Crystals that contain hafnium compared by mean nearest-neighbour distance and density

Below are the mean nearest-neighbour distance and density of 9 crystals that contain hafnium. They come from LDA calculations in the unnamed plane-wave code. The mean atomic mass follows directly from the composition. It is not computed.

| crystal | mean nearest-neighbour distance (Å) | mean atomic mass (u) | density (g/cm³) |
|---|---|---|---|
| HfSi2GeSn2N8 (Pm) | 1.83 | 47 | 5.84 |
| Hf5GeN8 (I-4) | 1.96 | 77 | 10.31 |
| HfO2 (rutile) | 2.07 | 70 | 9.57 |
| HfTiO4 (P4/mmm) | 2.10 | 48 | 8.31 |
| HfTiTaN3 (P-3m1) | 2.15 | 75 | 12.22 |
| BaSrHf2O6 (Cmmm) | 2.18 | 68 | 8.26 |
| Hf2MoN3 (Immm) | 2.18 | 82 | 12.81 |
| Hf3Ni2Si3 (Cmcm) | 2.41 | 92 | 10.56 |
| CaMgHf2P4 (P4/mmm) | 2.62 | 68 | 6.20 |

For density, Hf2MoN3 stands at the top with 12.81 g/cm³. HfSi2GeSn2N8 stands at the bottom with 5.84 g/cm³. In most cases, a higher density goes with a higher mean atomic mass.

HfTiO4 and CaMgHf2P4 go against this trend. The density of HfTiO4 is higher (8.31 g/cm³ against 6.20 g/cm³). Yet its mean atomic mass is lower: 48 u against 68 u. The volume per atom of CaMgHf2P4 is 18.24 Å³, compared with 9.67 Å³ for HfTiO4. This outweighs the heavier atoms of CaMgHf2P4, so CaMgHf2P4 is the less dense of the two.